## Notes on lead-doped crystals that contain arsenic: substitution energy, change in volume per atom and distance to the site's neighbours

Each row is one of 9 lead-doped crystals that contain arsenic. The columns hold the substitution energy, change in volume per atom and distance to the site's neighbours. We calculated them in UPET with PET-MAD-S 1.6+D3(BJ).

| crystal | crystal structure | defect | substitution energy (eV) | change in volume (%) | mean distance to neighbours (Å) |
|---|---|---|---|---|---|
| Ga5SbAs4 | R3m | Pb-doped, cell of 30 atoms | 1.6 | 2.78 | 2.6910 |
| Ga3AgAs2Se2 | P-4m2 | Pb-doped, cell of 32 atoms | 1.6 | 2.48 | 2.7574 |
| GaAs | zinc blende | Pb-doped, cell of 32 atoms | 1.6 | 2.47 | 2.6632 |
| As2Te3 | C2/m | Pb-doped, cell of 30 atoms | -0.6 | 2.30 | 3.1131 |
| Al3GaSb3As | R3m | Pb-doped, cell of 32 atoms | 1.0 | 1.92 | 2.8490 |
| GaInBiAs | R3m | Pb-doped, cell of 28 atoms | 1.0 | 1.41 | 2.8392 |
| GaIn4Sb3As2 | Cm | Pb-doped, cell of 30 atoms | 0.9 | 1.08 | 2.8479 |
| Ga3InAs4 | P-43m | Pb-doped, cell of 32 atoms | 1.2 | 1.04 | 2.6570 |
| AlGaIn2As2P2 | Cm | Pb-doped, cell of 32 atoms | 1.3 | 0.91 | 2.6319 |

The largest distance to the site's neighbours belongs to Pb-doped As2Te3 (3.1131 Å). The smallest distance to the site's neighbours belongs to Pb-doped AlGaIn2As2P2 (2.6319 Å). Crystals with a larger distance to the site's neighbours tend to have a lower substitution energy. Pb-doped Ga3AgAs2Se2 and Pb-doped Ga3InAs4 break the pattern. Pb-doped Ga3AgAs2Se2 has the larger distance to the site's neighbours, at 2.7574 Å against 2.6570 Å. Its substitution energy, 1.6 eV, is higher than the 1.2 eV of Pb-doped Ga3InAs4. Also look at Pb-doped Ga5SbAs4 and Pb-doped AlGaIn2As2P2. With 2.6910 Å, Pb-doped Ga5SbAs4 has a larger distance to the site's neighbours than Pb-doped AlGaIn2As2P2, which has 2.6319 Å. The substitution energy does not follow. It is 1.6 eV for Pb-doped Ga5SbAs4 and 1.3 eV for Pb-doped AlGaIn2As2P2. So the substitution energy of Pb-doped Ga5SbAs4 is higher. We treat the defects as neutral. Atoms added or removed are exchanged with the pure elements, and the energies are given on that basis.